**Calculated density, minimum optical phonon frequency, refractive index and minimum direct gap of crystals that contain yttrium**

Using Quantum ESPRESSO at the PBE level, the density, minimum optical phonon frequency, refractive index and minimum direct gap were computed for 8 crystals that contain yttrium, and the table below reports them.

<table>
<tr><th>crystal</th><th>structure</th><th>density (g/cm³)</th><th>min. optical phonon at Γ (cm⁻¹)</th><th>long-wavelength refractive index</th><th>minimum direct gap (eV)</th></tr>
<tr><td>Cs2LiYCl6</td><td>Fm-3m</td><td>3.192</td><td>40.03</td><td>1.70</td><td>4.95</td></tr>
<tr><td>Y2Zr2O7</td><td>Fd-3m</td><td>5.346</td><td>17.52</td><td>2.17</td><td>2.93</td></tr>
<tr><td>YAuO2</td><td>P6_3/mmc</td><td>7.829</td><td>31.10</td><td>2.33</td><td>2.77</td></tr>
<tr><td>YAgO2</td><td>P6_3/mmc</td><td>5.640</td><td>32.14</td><td>2.22</td><td>2.71</td></tr>
<tr><td>Ba2YBiO6</td><td>Fm-3m</td><td>6.779</td><td>−109.35</td><td>2.19</td><td>1.96</td></tr>
<tr><td>Y2TeS2</td><td>I4_1md</td><td>3.117</td><td>−40.78</td><td>2.16</td><td>1.88</td></tr>
<tr><td>Y2MgSe4</td><td>P-6m2</td><td>3.777</td><td>31.89</td><td>2.36</td><td>1.64</td></tr>
<tr><td>Y2Te2S</td><td>P-6m2</td><td>4.521</td><td>39.91</td><td>2.70</td><td>1.51</td></tr>
</table>

Among all entries, Y2Te2S shows the highest refractive index and Cs2LiYCl6 the lowest refractive index, with values of 2.70 and 1.70 respectively. Comparing the columns shows that a smaller minimum direct gap mostly accompanies a higher refractive index, even if the pattern has exceptions. Not every pair fits the tendency. The refractive index of YAuO2 (2.33) is higher than that of Y2TeS2 (2.16), but the minimum direct gap of YAuO2, 2.77 eV, is larger than the 1.88 eV found for Y2TeS2. In the phonon table, a negative frequency stands for an imaginary one, which means that the structure is not stable in this form.